## Table of volume per atom and density for crystals that contain selenium

Calculations with PBE in the unnamed plane-wave code gave the volume per atom and density shown here for 8 crystals that contain selenium. Mean atomic mass: obtained from the formula, not computed.

<table>
<tr><th>crystal</th><th>volume per atom (Å³)</th><th>density (g/cm³)</th><th>mean atomic mass (u)</th></tr>
<tr><td>GaBiTe2Se (I-4m2)</td><td>41.0</td><td>4.968</td><td>122.6</td></tr>
<tr><td>MgZn2TeSe2 (P-6m2)</td><td>26.1</td><td>4.665</td><td>73.4</td></tr>
<tr><td>BeSe2 (P4/nmm)</td><td>26.1</td><td>3.542</td><td>55.7</td></tr>
<tr><td>PtSe2 (P4/nmm)</td><td>23.3</td><td>8.377</td><td>117.7</td></tr>
<tr><td>Cd2SeO (P-4m2)</td><td>22.5</td><td>5.911</td><td>79.9</td></tr>
<tr><td>Ge3Se2 (R-3m)</td><td>21.5</td><td>5.796</td><td>75.2</td></tr>
<tr><td>Be2Se3 (Amm2)</td><td>19.7</td><td>4.308</td><td>51.0</td></tr>
<tr><td>B2Se (P6_3mc)</td><td>14.7</td><td>3.799</td><td>33.5</td></tr>
</table>

The highest density in the table belongs to PtSe2 (8.377 g/cm³), the lowest density to BeSe2 (3.542 g/cm³). The table shows a tendency for the density to be higher in crystals whose mean atomic mass is higher. Against the trend, GaBiTe2Se, although its mean atomic mass (122.6 u) is higher than that of Cd2SeO (79.9 u), has a density of 4.968 g/cm³, which is lower than the 5.911 g/cm³ of Cd2SeO. The lower density of GaBiTe2Se, despite its heavier atoms, follows from the space they occupy. The volume per atom is 41.0 Å³, compared with 22.5 Å³ for Cd2SeO.